**Density, mean nearest-neighbour distance and maximum atomic spin moment in a set of crystals of space group P4/mmm**

This entry holds the density, mean nearest-neighbour distance and maximum atomic spin moment of 10 crystals of space group P4/mmm, as calculated with PBEsol in VASP.

```json
[
  {"crystal": "Mn2Ni5Pt", "density (g/cm³)": 10.835, "mean nearest-neighbour distance (Å)": 2.4919, "max. spin moment of an atom (μB)": 3.2},
  {"crystal": "V2FeAu", "density (g/cm³)": 11.007, "mean nearest-neighbour distance (Å)": 2.4423, "max. spin moment of an atom (μB)": 1.1},
  {"crystal": "Fe5Co2Ni2Pd", "density (g/cm³)": 8.997, "mean nearest-neighbour distance (Å)": 2.4419, "max. spin moment of an atom (μB)": 2.8},
  {"crystal": "GdBi2IO4", "density (g/cm³)": 8.717, "mean nearest-neighbour distance (Å)": 2.4300, "max. spin moment of an atom (μB)": 6.8},
  {"crystal": "GaFe2Co3", "density (g/cm³)": 8.893, "mean nearest-neighbour distance (Å)": 2.4239, "max. spin moment of an atom (μB)": 2.7},
  {"crystal": "Mn3NiP", "density (g/cm³)": 5.903, "mean nearest-neighbour distance (Å)": 2.2433, "max. spin moment of an atom (μB)": 4.0},
  {"crystal": "HfCrN2", "density (g/cm³)": 10.459, "mean nearest-neighbour distance (Å)": 2.1587, "max. spin moment of an atom (μB)": 2.6},
  {"crystal": "BaEuV2O6", "density (g/cm³)": 7.056, "mean nearest-neighbour distance (Å)": 2.0824, "max. spin moment of an atom (μB)": 6.4},
  {"crystal": "Mn6GaSnC2", "density (g/cm³)": 8.182, "mean nearest-neighbour distance (Å)": 2.0562, "max. spin moment of an atom (μB)": 1.2},
  {"crystal": "Ba2CrNiO6", "density (g/cm³)": 6.441, "mean nearest-neighbour distance (Å)": 2.0234, "max. spin moment of an atom (μB)": 0.7}
]
```

In most pairs of crystals, the one with the higher density also has the larger mean nearest-neighbour distance. For HfCrN2 and GdBi2IO4 the order is different: HfCrN2 has the higher density (10.459 g/cm³ versus 8.717 g/cm³), while its mean nearest-neighbour distance (2.1587 Å) is smaller than that of GdBi2IO4 (2.4300 Å).